Calculations with PBEsol in the unnamed plane-wave code have given us the lattice parameter a and Drude plasma energy of 7 crystals of space group Fm-3m, which are set out in the table below.

| crystal | a (Å) | Drude plasma energy (eV) |
|---|---|---|
| TiCu3 | 5.8367 | 4.308 |
| SrMg3 | 7.6166 | 4.400 |
| Cu3Pt | 5.8319 | 6.501 |
| VMo3 | 6.1724 | 7.732 |
| Cu3Sn | 6.0539 | 7.752 |
| TaNb3 | 6.5486 | 9.125 |
| AlCu3 | 5.7678 | 9.145 |

The Drude plasma energy ranges from 4.308 eV for TiCu3 up to 9.145 eV for AlCu3. Knowing the Drude plasma energy of a crystal in this table tells us little about its lattice parameter a.